## Calculated maximum zone-centre phonon frequency without LO shift and density of crystals that contain tantalum

Using SevenNet 0.13.0 with SevenNet-l3i5, the maximum zone-centre phonon frequency without LO shift and density were calculated for each of 8 crystals that contain tantalum, and the table records the results.

| crystal | structure | max. phonon at Γ, no LO shift (cm⁻¹) | density (g/cm³) |
|---|---|---|---|
| Ta4AlGeC2 | P-6m2 | 576.93 | 12.13 |
| Ti3Ta3Al2C4 | P3m1 | 645.45 | 8.30 |
| TaNb2P2C | Cm | 510.73 | 8.29 |
| ScTaO4 | P-4m2 | 671.62 | 7.45 |
| YTaO4 | P4/nbm | 766.65 | 7.39 |
| ScTaO4 | P2_1/c | 821.55 | 6.58 |
| Mg4Ta2O9 | P321 | 797.63 | 5.80 |
| Ca2TaAlO6 | P4/mmm | 788.73 | 5.37 |

Of all entries, Ta4AlGeC2 had the highest density (12.13 g/cm³) and Ca2TaAlO6 the lowest density (5.37 g/cm³). The table showed a tendency for the density to be lower in crystals whose maximum zone-centre phonon frequency without LO shift was higher.

Comparing ScTaO4 (P2_1/c) with Ca2TaAlO6 gave a counterexample. The maximum zone-centre phonon frequency without LO shift of ScTaO4 (P2_1/c), 821.55 cm⁻¹, was higher than that of Ca2TaAlO6, 788.73 cm⁻¹, whereas its density, 6.58 g/cm³, was higher than the 5.37 g/cm³ found for Ca2TaAlO6. Taking only the 5 crystals that contain oxygen, we obtained a mean density of 6.52 g/cm³, compared with 9.57 g/cm³ for all others.